**Survey of mean nearest-neighbour distance, net spin moment per atom and density in crystals of space group Cmcm**

This table collects the mean nearest-neighbour distance, net spin moment per atom and density of 8 crystals of space group Cmcm. The values come from PBE calculations carried out in VASP.

\begin{tabular}{lrrr}
\hline
crystal & mean nearest-neighbour distance (Å) & net moment per atom (μB) & density (g/cm³) \\
\hline
VAsO4 & 1.7641 & 0.33 & 4.354 \\
MnAsO4 & 1.7518 & 0.67 & 4.420 \\
MgMn2O4 & 1.9465 & 0.00 & 4.797 \\
BaCoSO & 2.2726 & 0.75 & 5.203 \\
Ni2CuO3 & 2.0529 & 0.59 & 6.642 \\
Hf3Ni2Si3 & 2.4583 & 0.00 & 9.991 \\
FeBi & 2.7589 & 0.00 & 10.654 \\
Fe2PdPt & 2.6809 & 1.66 & 12.327 \\
\hline
\end{tabular}

Knowing the net spin moment per atom of a crystal in this table says little about its mean nearest-neighbour distance.

With PBE, volumes are usually a little too large, which makes densities a little too low.